Crystals of space group I4/mmm: mean nearest-neighbour distance, maximum atomic spin moment and bulk modulus

This screening covers 15 crystals of space group I4/mmm. For each crystal, the mean nearest-neighbour distance, maximum atomic spin moment and bulk modulus were computed at the PBE level using VASP.

```
crystal	mean nearest-neighbour distance (Å)	max. spin moment of an atom (μB)	bulk modulus (GPa)
Na2NiO2	1.965	1.28	31
CrN	2.060	2.34	246
Fe	2.419	1.56	191
MnSi2	2.427	1.03	188
FeCo4	2.463	2.58	201
Al2CoNi	2.478	0.53	162
Ni	2.482	0.15	198
Fe2Ni	2.487	2.53	161
CoCu2	2.492	1.65	153
FeNi2	2.504	2.65	190
Mn	2.511	1.90	151
Ni2Pd	2.516	0.72	181
TiAl2Co2	2.530	1.33	141
AlFe2W	2.542	1.04	219
Mn2NiPt	2.638	3.71	151
```

The bulk modulus of CrN is the highest in this set, at 246 GPa. At the other end, Na2NiO2 has a bulk modulus of 31 GPa. Bulk modulus and mean nearest-neighbour distance show no clear relation in this table.